Computed density of states near the Fermi level, maximum shift of a host atom and outward shift of the neighbours across silicon vacancies in crystals that contain tin

For each of 11 silicon vacancies in crystals that contain tin, the density of states near the Fermi level, maximum shift of a host atom and outward shift of the neighbours were calculated with PBEsol, using the unnamed code, and are entered in the table.

```
crystal    crystal structure                                                defect  DOS within 0.4 eV of the Fermi level (states/eV per atom)  max. shift of a host atom (Å)  mean outward shift of neighbours (Å)
SiGeSn                  P3m1  Si vacancy (next to 3 Si and 1 Sn), cell of 23 atoms                                                       0.30                            2.0                                -0.473
Si4Sn3                   R3m            Si vacancy (site 8 of 8), cell of 41 atoms                                                       0.20                            2.0                                -0.454
Si5Sn3                    P1            Si vacancy (site 1 of 5), cell of 31 atoms                                                       0.20                            0.9                                -0.367
SiGeSn2                 P3m1  Si vacancy (next to 1 Ge and 3 Sn), cell of 31 atoms                                                       0.24                            0.8                                -0.424
Si2GeSn                P-6m2           Si vacancy (next to 4 Si), cell of 31 atoms                                                       0.19                            0.6                                -0.200
Si3Sn                   R-3m  Si vacancy (next to 1 Si and 3 Sn), cell of 31 atoms                                                       0.20                            0.6                                -0.405
Si4Sn3C3                 R3m           Si vacancy (next to 3 Si), cell of 29 atoms                                                       0.25                            0.5                                -0.497
Si2Ge3Sn                P3m1            Si vacancy (site 2 of 2), cell of 23 atoms                                                       0.24                            0.5                                -0.245
Si5Sn2                   R3m           Si vacancy (site 1 of 10), cell of 41 atoms                                                       0.18                            0.5                                -0.419
Si3GeSnC3                R3m            Si vacancy (site 3 of 3), cell of 31 atoms                                                       0.14                            0.4                                 0.049
SiGe6Sn                  R3m                          Si vacancy, cell of 31 atoms                                                       0.18                            0.3                                -0.300
```

In crystals whose density of states near the Fermi level is higher, the outward shift of the neighbours is mostly smaller. The Si vacancy in Si2Ge3Sn goes against this: its density of states near the Fermi level is higher than that of the Si vacancy in Si5Sn2 (0.24 states/eV per atom against 0.18 states/eV per atom), yet its outward shift of the neighbours of -0.245 Å is larger than the -0.419 Å of the Si vacancy in Si5Sn2. The Si vacancy in SiGeSn has the highest density of states near the Fermi level, at 0.30 states/eV per atom. The Si vacancy in Si3GeSnC3 has the lowest, at 0.14 states/eV per atom.